Using UPET 0.3.1 and the PET-OMAD-S method, we computed the bulk modulus and Young's modulus for 8 crystals that contain phosphorus, and the table gathers them in one place.

| crystal | structure | bulk modulus (GPa) | Young's modulus (GPa) |
|---|---|---|---|
| Ru2P | antifluorite | 227.95 | 172.30 |
| Al3AsPN | P3m1 | 90.70 | 95.60 |
| GaIn3P4 | P-4m2 | 68.59 | 85.77 |
| Al2GaIn2As3P2 | Pm | 65.32 | 83.11 |
| Zn2Sn2SbP3 | C2 | 62.32 | 80.18 |
| LiCu4As2P | P4/mmm | 53.99 | 38.78 |
| ZnCd3P8 | C222 | 53.22 | 71.32 |
| In3Sb2P | Imm2 | 47.06 | 55.20 |

Of all the crystals in the table, Ru2P has the highest Young's modulus, at 172.30 GPa, and LiCu4As2P has the lowest, at 38.78 GPa. As a rule of thumb, the Young's modulus follows the bulk modulus here. A crystal whose bulk modulus is higher mostly has a Young's modulus that is higher. Compare LiCu4As2P and ZnCd3P8: the bulk modulus is higher for LiCu4As2P (53.99 GPa, against 53.22 GPa), while the Young's modulus is lower (38.78 GPa, against 71.32 GPa).